For 14 crystals that contain iron, the formation energy, density and mean nearest-neighbour distance given here come from SevenNet-0 calculations run in SevenNet. Mean atomic masses are taken from the formulas, not from the calculations.

```
crystal,structure,mean atomic mass (u),formation energy (eV/atom),density (g/cm³),mean nearest-neighbour distance (Å)
Fe2PdPt,Cmmm,103,-0.167,12.4,2.6900
Fe2PtRu,P4/mmm,102,-0.010,12.4,2.6205
Fe2Co2NiPt,P4mm,81,0.017,11.0,2.4704
Fe3Ni2Pt,Pmma,80,-0.065,11.0,2.4799
MnFe3NiPt,P4mm,79,-0.037,10.9,2.5081
La3Fe4Ir4B6,Fmm2,87,-0.527,10.7,2.2610
FeRu,R-3m,78,0.087,10.7,2.5388
Fe3Co7,Amm2,58,-0.025,8.8,2.4377
FeCoNi2,Pmm2,58,-0.018,8.7,2.4567
GaFeCo2,Cmmm,61,-0.163,8.6,2.4646
FeMo3N4,P2/m,50,-0.397,8.4,2.1467
FeNiB,Ima2,42,-0.293,7.8,2.0949
FeCoB2,Pmc2_1,34,-0.419,7.2,1.9620
Ca2MnFeSi2,P-4m2,41,-0.403,3.5,2.5760
```

For the 5 crystals that contain platinum, the mean density comes to 11.5 g/cm³, while the other crystals give 8.3 g/cm³. The density tends to follow the mean atomic mass: a higher mean atomic mass usually comes with a higher density. La3Fe4Ir4B6 and Fe3Ni2Pt go against this tendency: La3Fe4Ir4B6 has the higher mean atomic mass (87 u against 80 u), yet its density is lower (10.7 g/cm³ against 11.0 g/cm³).